Here we collect the minimum direct gaps of 13 crystals of three elements. The values come from calculations with vdW-DF-cx, run in VASP. The crystal structures had been relaxed with r2SCAN before these calculations. The column for mean atomic mass does not come from the calculations. It is taken from the formula.

```
crystal	mean atomic mass (u)	minimum direct gap (eV)
Al3Ga2Sb5 (R3m)	82.92	0.477
Ag2BiO3 (Pnn2)	78.79	0.747
Zn2TeSe (I-42d)	84.33	1.094
CdZnS2 (I-42d)	60.48	1.408
TaSbO5 (I4mm)	54.67	2.028
Na3SbO4 (P-43n)	31.84	2.456
SiGe3O8 (Pmmm)	31.16	2.527
TaNbO5 (P2_1/m)	50.55	2.856
K3SbO4 (P-43n)	37.88	2.898
HfSi5N8 (Pm)	30.78	3.045
MgHCl (P6_3/mmc)	20.25	3.206
In2SnF6 (Fm-3m)	51.37	3.272
Na2GeO3 (Cmc2_1)	27.77	3.531
```

The smallest minimum direct gap belongs to Al3Ga2Sb5 (0.477 eV). The largest belongs to Na2GeO3 (3.531 eV). In most cases, a larger minimum direct gap comes with a lower mean atomic mass. In2SnF6 and SiGe3O8 break the pattern. The minimum direct gap is 3.272 eV for In2SnF6 and 2.527 eV for SiGe3O8. The mean atomic mass is 51.37 u for In2SnF6 and 31.16 u for SiGe3O8, so that of In2SnF6 is higher.